Films with (111) faces: work function and density of states near the Fermi level

For 7 films with (111) faces, we compute the work function and density of states near the Fermi level with PBE, using GPAW 26.7.0, and collect the results in the table below.

| crystal | crystal structure | film | work function (eV) | DOS within 0.2 eV of the Fermi level (states/eV per atom) |
|---|---|---|---|---|
| Co(111) | – | 14 Å, Co at the surface | 5.0 | 1.087 |
| ScZnPt6(111) | – | 9 Å, Zn at the surface | 5.0 | 0.868 |
| K(111) | bcc | 12.1 Å | 2.3 | 0.771 |
| Cd2AgAu(111) | – | 7 Å, Cd at the surface | 4.2 | 0.325 |
| FeW3(111) | – | 7 Å, Fe at the surface | 4.4 | 0.963 |
| Ti2Nb9(111) | – | 10 Å, Ti at the surface | 3.5 | 1.523 |
| Ta(111) | bcc | 22.0 Å | 3.8 | 1.309 |

In this table, the work function and the density of states near the Fermi level show no clear relation.